# Results for crystals that contain lead: mean nearest-neighbour distance, band gap and maximum zone-centre phonon frequency without LO shift

For 13 crystals that contain lead, the mean nearest-neighbour distance, band gap and maximum zone-centre phonon frequency without LO shift were calculated with vdW-DF-C09 using SIESTA, and the results are collected in the table below.

| crystal | mean nearest-neighbour distance (Å) | band gap (eV) | max. phonon at Γ, no LO shift (cm⁻¹) |
|---|---|---|---|
| GePb3C2 (Imm2) | 2.406 | 0.00 | 466.59 |
| AgPb (CsCl type) | 3.109 | 0.00 | 95.77 |
| SrPbCl4 (P4/nmm) | 2.850 | 2.87 | 247.92 |
| Si3Pb (P3m1) | 2.452 | 0.00 | 441.75 |
| Pb2Se3S (Fmm2) | 2.629 | 0.00 | 337.91 |
| ZrSnPb2O6 (P4mm) | 2.164 | 2.37 | 773.14 |
| Pb2TeSe (P3m1) | 3.066 | 0.83 | 130.50 |
| PbTiO3 (P4mm) | 2.045 | 1.70 | 570.77 |
| Sr2PbO4 (I4/mmm) | 2.204 | 1.10 | 651.97 |
| SrPbH4 (P4/nmm) | 2.233 | 0.42 | 1200.54 |
| Ag2PbS2 (P-3m1) | 2.693 | 0.30 | 258.85 |
| SnPbBr6 (P312) | 2.713 | 0.89 | 199.59 |
| ZrHfPb2O6 (P4mm) | 2.153 | 2.23 | 799.37 |

The maximum zone-centre phonon frequency without LO shift and the mean nearest-neighbour distance broadly move in opposite directions: crystals with a higher maximum zone-centre phonon frequency without LO shift mostly show a smaller mean nearest-neighbour distance. For SrPbH4 and PbTiO3 the pattern is reversed: SrPbH4 has the higher maximum zone-centre phonon frequency without LO shift (1200.54 cm⁻¹ vs 570.77 cm⁻¹) but the larger mean nearest-neighbour distance (2.233 Å vs 2.045 Å). At 1200.54 cm⁻¹, the maximum zone-centre phonon frequency without LO shift of SrPbH4 is the highest in the set. At the other end, AgPb has a maximum zone-centre phonon frequency without LO shift of 95.77 cm⁻¹. The 4 crystals that contain oxygen have a mean maximum zone-centre phonon frequency without LO shift of 698.81 cm⁻¹, compared with 375.49 cm⁻¹ for the rest.